**Table of density of states near the Fermi level, volume per atom and Fermi velocity for crystals of space group P-3m1 that contain nitrogen**

The table lists the density of states near the Fermi level, volume per atom and Fermi velocity of 9 crystals of space group P-3m1 that contain nitrogen. All values were calculated with PBEsol in VASP.

```
crystal  DOS within 0.2 eV of the Fermi level (states/eV per atom)  volume per atom (Å³)  mean Fermi velocity (×10⁵ m/s)
AlWN2                                                         0.23                 9.183                            7.32
ZrAlN2                                                        0.24                10.365                            7.09
TaMoN2                                                        0.39                10.211                            6.18
Hf2CN                                                         0.29                11.815                            5.51
ZrTaN2                                                        0.41                11.384                            4.96
Zr2CN                                                         0.34                12.300                            4.87
ZrVN2                                                         0.70                10.309                            3.11
TiNbN2                                                        0.69                10.132                            3.03
Fe2N                                                          1.08                 9.213                            2.52
```

The volume per atom is largest for Zr2CN and smallest for AlWN2. The values are 12.300 Å³ and 9.183 Å³. Sorting by the density of states near the Fermi level does not sort the volume per atom in any clear way. Split the table in two. The 4 crystals that contain zirconium average 11.090 Å³ in volume per atom. The others average 10.111 Å³.